### Calculated band gap and volume per atom for crystals with the zinc-blende structure

The table lists the band gap and volume per atom of 9 crystals with the zinc-blende structure. I calculated all values with PBEsol in the unnamed code.

| crystal | band gap (eV) | volume per atom (Å³) |
|---|---|---|
| WSi | 0.0 | 21.10 |
| BaS | 2.7 | 41.83 |
| ReSb | 0.0 | 26.34 |
| CsBr | 4.1 | 64.41 |
| InN | 0.0 | 15.50 |
| TiB | 0.0 | 14.77 |
| NaCl | 4.8 | 29.48 |
| CuI | 1.2 | 26.19 |
| ReP | 0.0 | 18.18 |

At the top of the volume per atom range is CsBr with 64.41 Å³, and at the bottom is TiB with 14.77 Å³. Crystals with a larger band gap mostly have a larger volume per atom as well. Against this trend, NaCl has a volume per atom of 29.48 Å³, which is smaller than the 41.83 Å³ of BaS, although its band gap of 4.8 eV is larger than the 2.7 eV of BaS.